Ionisation energy, electron affinity and minimum direct gap of films with (11-20) faces

The ionisation energy, electron affinity and minimum direct gap in this table were calculated for 11 films with (11-20) faces with PBE. The calculations were run in Quantum ESPRESSO 7.5.

```
crystal              crystal structure                    film  ionisation energy (eV)  electron affinity (eV)  minimum direct gap (eV)
LuAlO3(11-20)                      R3c                  10.5 Å                   6.288                     2.5                     3.75
Mg4CdS5(11-20)                     R3m                   6.1 Å                   6.029                     3.4                     2.66
ZnTe(11-20)                   wurtzite                   4.3 Å                   5.612                     2.9                     2.70
Mg3ZnO4(11-20)                    P3m1                   8.2 Å                   5.445                     3.2                     2.29
AgInTe2(11-20)                     R3m                   4.7 Å                   5.393                     3.9                     1.47
B2SbAs(11-20)                      R3m                   3.6 Å                   5.152                     4.1                     1.47
AlInCu2O4(11-20)                 P-3m1                   6.2 Å                   4.707                     4.2                     0.48
Ge2SnPb(11-20)                    P3m1                   8.9 Å                   4.408                     4.3                     0.52
Sc2Al5Ga3N10(11-20)                  –  8 Å, Sc at the surface                   4.319                     2.1                     2.23
Ge(11-20)                     P6_3/mmc        16.2 Å, H-capped                   4.257                     3.7                     0.54
La2LuYO6(11-20)                   P3m1                   5.7 Å                   3.915                     1.4                     2.63
```

Among these crystals, LuAlO3(11-20) has the largest minimum direct gap, at 3.75 eV, and AlInCu2O4(11-20) the smallest, at 0.48 eV. Taken as a whole, the table shows a tendency for the electron affinity to be smaller in crystals whose minimum direct gap is larger. Mg4CdS5(11-20) goes against this trend. Its minimum direct gap is larger than that of Sc2Al5Ga3N10(11-20), 2.66 eV against 2.23 eV. Yet its electron affinity is larger, 3.4 eV against 2.1 eV. The tendency is broken again by LuAlO3(11-20) and La2LuYO6(11-20). With 3.75 eV, the minimum direct gap of LuAlO3(11-20) is larger than the 2.63 eV of La2LuYO6(11-20), whereas its electron affinity is larger, at 2.5 eV compared with 1.4 eV. A similar minimum direct gap does not mean a similar electron affinity here: Mg4CdS5(11-20) and La2LuYO6(11-20) have minimum direct gaps of 2.66 eV and 2.63 eV, but electron affinities of 3.4 eV and 1.4 eV.